Crystals of space group Pm that contain bismuth and their formation energy and density of states near the Fermi level

For 9 crystals of space group Pm that contain bismuth, we compute the formation energy and density of states near the Fermi level with PBEsol, using GPAW, and collect the results in the table below. Unlike the other columns, the mean atomic mass is not a calculated result but follows from the formula.

```json
[
  {"crystal": "InAg7AuBi", "formation energy (eV/atom)": 0.032, "mean atomic mass (u)": 128, "DOS within 0.2 eV of the Fermi level (states/eV per atom)": 0.290},
  {"crystal": "CuAg5Bi2", "formation energy (eV/atom)": 0.091, "mean atomic mass (u)": 128, "DOS within 0.2 eV of the Fermi level (states/eV per atom)": 0.324},
  {"crystal": "In4Ag3Bi", "formation energy (eV/atom)": 0.011, "mean atomic mass (u)": 124, "DOS within 0.2 eV of the Fermi level (states/eV per atom)": 0.362},
  {"crystal": "Ga2Tl2Bi3Sb", "formation energy (eV/atom)": 0.055, "mean atomic mass (u)": 162, "DOS within 0.2 eV of the Fermi level (states/eV per atom)": 0.480},
  {"crystal": "CuSnBi2", "formation energy (eV/atom)": 0.110, "mean atomic mass (u)": 150, "DOS within 0.2 eV of the Fermi level (states/eV per atom)": 0.518},
  {"crystal": "InNi3Cu3Bi", "formation energy (eV/atom)": 0.041, "mean atomic mass (u)": 86, "DOS within 0.2 eV of the Fermi level (states/eV per atom)": 0.534},
  {"crystal": "Cr2BiSb3", "formation energy (eV/atom)": 0.168, "mean atomic mass (u)": 113, "DOS within 0.2 eV of the Fermi level (states/eV per atom)": 0.604},
  {"crystal": "VMnBi2Br2", "formation energy (eV/atom)": -0.150, "mean atomic mass (u)": 114, "DOS within 0.2 eV of the Fermi level (states/eV per atom)": 0.675},
  {"crystal": "Cr3GaFe3Bi", "formation energy (eV/atom)": 0.290, "mean atomic mass (u)": 75, "DOS within 0.2 eV of the Fermi level (states/eV per atom)": 0.885}
]
```

The highest density of states near the Fermi level we find is that of Cr3GaFe3Bi, 0.885 states/eV per atom, and the lowest density of states near the Fermi level is that of InAg7AuBi, 0.290 states/eV per atom. Crystals with a higher density of states near the Fermi level tend to have a lower mean atomic mass. The trend breaks for Ga2Tl2Bi3Sb and InAg7AuBi. Although the density of states near the Fermi level of Ga2Tl2Bi3Sb is higher (0.480 states/eV per atom, compared with 0.290 states/eV per atom for InAg7AuBi), the mean atomic mass of Ga2Tl2Bi3Sb is higher (162 u, compared with 128 u). If we split the table, the 3 crystals that contain silver reach a mean density of states near the Fermi level of 0.325 states/eV per atom, and the rest reach 0.616 states/eV per atom.